Crystals that contain arsenic and their calculated effective hole mass, density and volume per atom

Calculations with r2SCAN in VASP 6.6.1 give the effective hole mass, density and volume per atom for the 14 crystals that contain arsenic in the table below. Unlike the other columns, the mean atomic mass needs no calculation of this kind, since the formula alone fixes it.

| crystal | hole mass (mₑ) | density (g/cm³) | mean atomic mass (u) | volume per atom (Å³) |
|---|---|---|---|---|
| GaIn2As2P (I-4m2) | 0.09 | 5.191 | 80 | 25.60 |
| Zn2Ge2As3P (C2) | 0.14 | 5.053 | 66 | 21.84 |
| Ga8Sb2As3P3 (Pm) | 0.14 | 5.006 | 70 | 23.20 |
| AlIn2As2P (Imm2) | 0.18 | 4.751 | 73 | 25.48 |
| CsZnAs (P-6m2) | 0.18 | 4.929 | 91 | 30.68 |
| Al5Ga3As8 (Cm) | 0.20 | 4.289 | 59 | 22.83 |
| AlIn5As2P4 (P3m1) | 0.22 | 4.714 | 73 | 25.68 |
| Al2InAs3 (Imm2) | 0.23 | 4.438 | 66 | 24.54 |
| Al4GaAs5 (Cm) | 0.24 | 4.015 | 55 | 22.84 |
| Al3GaSbAs3 (Pm) | 0.25 | 4.236 | 62 | 24.36 |
| Tl3AsSe3 (R3m) | 0.45 | 7.290 | 132 | 30.10 |
| Ca4As2O (I4/mmm) | 0.50 | 3.401 | 47 | 22.75 |
| Cs4ZnAsP (R3m) | 1.28 | 3.739 | 100 | 44.60 |
| KAs4ClO6 (P6/mmm) | 1.34 | 3.655 | 39 | 17.80 |

If we compare two crystals, the one with the larger effective hole mass will in most cases have the lower density. Tl3AsSe3 and AlIn2As2P go against this. Although Tl3AsSe3 has the larger effective hole mass of the two (0.45 mₑ and 0.18 mₑ), its density of 7.290 g/cm³ is higher than the 4.751 g/cm³ of AlIn2As2P. The effective hole mass ranges from 0.09 mₑ for GaIn2As2P up to 1.34 mₑ for KAs4ClO6.